**Crystals of two elements: transverse speed of sound and volume per atom**

In the following table I have gathered the transverse speed of sound and volume per atom of 12 crystals of two elements, which were obtained from r2SCAN calculations carried out in GPAW 26.7.0.

| crystal | transverse speed of sound (km/s) | volume per atom (Å³) |
|---|---|---|
| GaCo (CsCl type) | 3.10 | 11.596 |
| TiRu (CsCl type) | 3.71 | 14.480 |
| TaSe4 (P4/mcc) | 2.34 | 22.849 |
| LiSb (P4/mmm) | 1.84 | 21.737 |
| NbS (I4_1md) | 3.92 | 15.589 |
| GeS2 (P3_121) | 2.27 | 23.357 |
| Mg3P (Cu3Au type) | 2.71 | 18.763 |
| Al2Cu (I4/mmm) | 2.52 | 14.267 |
| VC (rock salt) | 6.25 | 8.977 |
| TaTe4 (P4/mcc) | 1.77 | 30.054 |
| GeTe (rock salt) | 2.72 | 26.443 |
| Au2Bi (cubic Laves) | 1.19 | 21.780 |

At 30.054 Å³, the volume per atom of TaTe4 is the largest in the table, whereas VC has the smallest volume per atom, with 8.977 Å³. In most cases, the crystals with a larger volume per atom are the ones whose transverse speed of sound is lower, so the two properties tend to change in opposite directions. When GeTe and LiSb are compared, the tendency is reversed: GeTe has the larger volume per atom, 26.443 Å³ against 21.737 Å³, yet its transverse speed of sound is higher, 2.72 km/s against 1.84 km/s.